The table below lists the net spin moment per atom, mean nearest-neighbour distance and formation energy of 13 crystals of space group Amm2, calculated with PBEsol in VASP 6.6.1.

```
crystal      net moment per atom (μB)  mean nearest-neighbour distance (Å)  formation energy (eV/atom)
GdYGe2                          1.792                               2.8022                     -0.9477
TaMnFe                          0.020                               2.4509                     -0.2802
TaV3O8                          0.333                               1.8191                     -2.4457
Fe2Ni4PdPt                      1.155                               2.4804                     -0.0854
MnNi2Pd3Ge3                     0.428                               2.4623                     -0.3349
Fe3Ni5Pt4                       1.161                               2.5151                     -0.1461
Fe4NiCu2Pt                      1.446                               2.4969                      0.0260
MgCu3O4                         0.134                               1.9163                     -0.9672
Fe3Ni5                          1.325                               2.4429                     -0.0034
Mn2Fe5Co                        1.871                               2.4004                      0.0683
ZrMnNi2                         0.932                               2.4771                     -0.1337
MnFe3Co2Pt2                     1.897                               2.5197                     -0.0466
FeCoNi                          1.563                               2.4498                      0.0337
```

Where formation energy is higher, net spin moment per atom is usually larger too. Compare Fe2Ni4PdPt with GdYGe2. The formation energy of Fe2Ni4PdPt is higher (-0.0854 eV/atom against -0.9477 eV/atom), yet its net spin moment per atom (1.155 μB) is smaller than that of GdYGe2 (1.792 μB). The highest formation energy in the table belongs to Mn2Fe5Co (0.0683 eV/atom), the lowest to TaV3O8 (-2.4457 eV/atom).